# Computed values for crystals of three elements: mean nearest-neighbour distance, band gap and density

For each of 13 crystals of three elements, the table gives the mean nearest-neighbour distance, band gap and density as calculated with r2SCAN+D3(BJ) in GPAW.

```
crystal,mean nearest-neighbour distance (Å),band gap (eV),density (g/cm³)
Na4SeS (P4/mmm),2.8362,2.89,2.35
MnC2O6 (P2_1/c),1.3481,2.19,2.42
Al2GaP3 (I-4m2),2.3613,1.92,2.95
Ga3As2P (Imm2),2.3926,1.48,4.95
Zn4TeSe3 (Amm2),2.4563,1.38,5.52
Al3Ga5Se8 (P3m1),2.4504,1.36,4.48
ZrTiI8 (C2),2.7185,1.30,4.87
ZrTeSe (P6_3mc),2.7699,0.22,5.82
TaPI (P-6m2),2.6246,0.00,8.05
TaNbS4 (P-3m1),2.4686,0.00,5.69
ZnSn2O3 (P4/nmm),2.1455,0.00,5.82
ReWS4 (P2_1/m),2.3798,0.00,7.57
ReMoS4 (Pm),2.3766,0.00,6.43
```

On the whole, a higher density goes with a smaller band gap. The tendency does not hold for Ga3As2P and Al3Ga5Se8. Here the crystal with the higher density, Ga3As2P (4.95 g/cm³ against 4.48 g/cm³), has the larger band gap (1.48 eV against 1.36 eV).